Collected here are 10 crystals that contain nickel together with their elastic constant C13 and maximum zone-centre phonon frequency without LO shift, as calculated in UPET with PET-OMat-S.

```
crystal	C13 (GPa)	max. phonon at Γ, no LO shift (cm⁻¹)
NiW2 (I4/mmm)	202.86	177.18
Co3Ni4Cu (P4mm)	148.43	279.05
Mn5Ni2Pt3 (P4/mmm)	136.48	244.53
NbAl3Ni2 (P4/mmm)	126.00	345.89
InNi2Cu (I4/mmm)	124.31	241.42
Ni3Pd (P-3m1)	123.71	286.93
CoNi2Pd (P-6m2)	117.34	294.79
In2Ni3Cu3 (R-3m)	93.00	215.98
Al5NiPt (R3m)	87.58	338.86
ZnNiSb2 (P-3m1)	50.91	210.73
```

The maximum zone-centre phonon frequency without LO shift ranges from 177.18 cm⁻¹ for NiW2 up to 345.89 cm⁻¹ for NbAl3Ni2. For these crystals, there is no evident connection between the maximum zone-centre phonon frequency without LO shift and the elastic constant C13.